Calculated values of bulk modulus, elastic constant C11 and Young's modulus are given below for 8 crystals that contain zinc. All calculations used MACE-MPA-0 and were run in MACE 0.3.16.

```
crystal,structure,bulk modulus (GPa),C11 (GPa),Young's modulus (GPa)
Ti3Zn,Cu3Au type,102,123.75,99.6
EuZnCdP2,P3m1,62,111.50,78.7
NbZn2,cubic Laves,148,254.01,184.1
ZnHg3S4,P6_3mc,52,74.34,46.5
Sc2ZnSnO6,P-6m2,146,186.63,66.8
ZnNiSe2,R-3m,85,130.64,85.2
ZnCu3S4,P3m1,73,107.52,61.6
Zn4CdS5,I-4m2,66,112.08,71.7
```

There is a general tendency for the bulk modulus to be higher where the elastic constant C11 is higher. EuZnCdP2 and ZnCu3S4 are an exception: the elastic constant C11 of EuZnCdP2 is higher (111.50 GPa against 107.52 GPa), but its bulk modulus of 62 GPa is lower than that of ZnCu3S4 (73 GPa). Averaged over the 3 crystals that contain sulfur, the bulk modulus is 64 GPa. For the others the mean is 109 GPa.